The table lists surface energy and mean nearest-neighbour distance for 7 films that contain gallium, all calculated with SevenNet-l3i5 in SevenNet 0.13.0.

| crystal | crystal structure | film | surface energy (J/m²) | mean nearest-neighbour distance (Å) |
|---|---|---|---|---|
| Al2Ga2GeO8(001) | C2/m | 7.6 Å | 1.09 | 1.832 |
| Mn2GaB(010) | Pmn2_1 | 6.5 Å | 1.21 | 2.054 |
| MnGaNi2(100) | I4/mmm | 3.7 Å | 1.52 | 2.463 |
| Ga3Os(001) | P4_2/mnm | 10.1 Å | 0.97 | 2.471 |
| Ga3SbAs2(010) | Imm2 | 18.8 Å | 0.56 | 2.512 |
| Ga2In2SbAs3(010) | Cm | 8.4 Å | 0.36 | 2.556 |
| LiGaTe2(11-20) | R3m | 6.6 Å | 0.16 | 2.605 |

On the whole, the crystals with a larger mean nearest-neighbour distance are those with a lower surface energy, with some exceptions. Against the trend, the surface energy of MnGaNi2(100) (1.52 J/m²) is higher than that of Al2Ga2GeO8(001) (1.09 J/m²), even though the mean nearest-neighbour distance of MnGaNi2(100) is larger, 2.463 Å against 1.832 Å.

The mean nearest-neighbour distance hardly separates MnGaNi2(100) (2.463 Å) from Ga3Os(001) (2.471 Å). Their surface energy, however, does: 1.52 J/m² for MnGaNi2(100) and 0.97 J/m² for Ga3Os(001). Of the crystals in the table, MnGaNi2(100) has the highest surface energy, 1.52 J/m², and LiGaTe2(11-20) the lowest surface energy, 0.16 J/m².